Below are 20 point defects in crystals that contain nickel, each with its distance to the site's neighbours and change in volume per atom as calculated with EAM in LAMMPS 22 Jul 2025.

| crystal | crystal structure | defect | mean distance to neighbours (Å) | change in volume (%) |
|---|---|---|---|---|
| FeNi6Pt | Fm-3m | Au-doped, cell of 32 atoms | 2.53 | 1.34 |
| CoNiPt | P3m1 | 25% Cu | 2.58 | 0.42 |
| FeNi5Pt2 | P4/mmm | 20% Pd | 2.62 | 5.66 |
| CoNi3PdPt3 | P-4m2 | 8.33% Cu | 2.65 | -1.03 |
| CoNiPd2 | Pmm2 | 25% Fe | 2.63 | 0.08 |
| NiCu | WC type | Pt-doped, cell of 36 atoms | 2.55 | -0.35 |
| Ni3Pd | Cu3Au type | 4.17% Au | 2.63 | 1.67 |
| Ni | hcp | 6.25% Pt | 2.52 | 0.41 |
| Ni6Pt | R-3m | 16.7% Pd | 2.62 | 5.64 |
| NiPd | WC type | Au-doped, cell of 36 atoms | 2.71 | 1.11 |
| FeNi2Pt | Cmmm | 6.25% Pd | 2.59 | 1.56 |
| Fe5Ni4Pt | P2/m | 25% Cu | 2.55 | 0.85 |
| Fe2Ni9Pt | P4/mmm | 11.1% Cu | 2.53 | 0.80 |
| Ta2Ni | I4/mcm | Pt-doped, cell of 24 atoms | 2.66 | 1.84 |
| NiCu8Pt3 | Pmmm | 6.25% Co | 2.54 | 0.07 |
| Fe3Co2Ni7 | Pmmm | 14.3% Au | 2.59 | 4.29 |
| NiPd5 | P-3m1 | Au-doped, cell of 24 atoms | 2.76 | 0.67 |
| Fe3Co4Ni5 | Pmm2 | 25% Au | 2.59 | 4.09 |
| FeCo2Ni | Cmmm | 25% Al | 2.56 | 2.45 |
| Co3Ni2Pt2 | I4/mmm | 10% Ag | 2.64 | 0.65 |

Sorting by distance to the site's neighbours leaves the change in volume per atom without a recognizable pattern. Of all entries, Au-doped NiPd5 reaches the largest distance to the site's neighbours (2.76 Å), while Ni with 6.25% Pt shows the smallest (2.52 Å). The 5 crystals that contain palladium have a mean distance to the site's neighbours of 2.68 Å, the others a mean of 2.58 Å.